**Crystals of space group Cmmm: shear modulus, density, Poisson's ratio and transverse speed of sound from calculation**

Using PBEsol as implemented in SIESTA 5.4.2, we computed the shear modulus, density, Poisson's ratio and transverse speed of sound of 8 crystals of space group Cmmm, and the table shows them side by side.

| crystal | shear modulus (GPa) | density (g/cm³) | Poisson's ratio | transverse speed of sound (km/s) |
|---|---|---|---|---|
| AuPd3 | 46.6 | 14.15 | 0.3873 | 1.8 |
| GeSnO4 | 55.1 | 6.43 | 0.3691 | 2.9 |
| AgPd3 | 55.9 | 11.82 | 0.3562 | 2.2 |
| CuAg2Rh | 56.4 | 10.82 | 0.3463 | 2.3 |
| YTaO4 | 77.9 | 7.05 | 0.3167 | 3.3 |
| ScTaO4 | 95.0 | 6.82 | 0.3008 | 3.7 |
| NbAl | 75.3 | 6.02 | 0.2892 | 3.5 |
| SnSiO4 | 121.5 | 5.76 | 0.2769 | 4.6 |

In most rows, shear modulus and transverse speed of sound move together: a higher shear modulus usually comes with a higher transverse speed of sound. One pair that goes against it is AgPd3 and GeSnO4. Although AgPd3 has the higher shear modulus, 55.9 GPa compared with 55.1 GPa, its transverse speed of sound of 2.2 km/s is lower than the 2.9 km/s of GeSnO4. The highest transverse speed of sound in the table belongs to SnSiO4, at 4.6 km/s, and the lowest transverse speed of sound to AuPd3, at 1.8 km/s.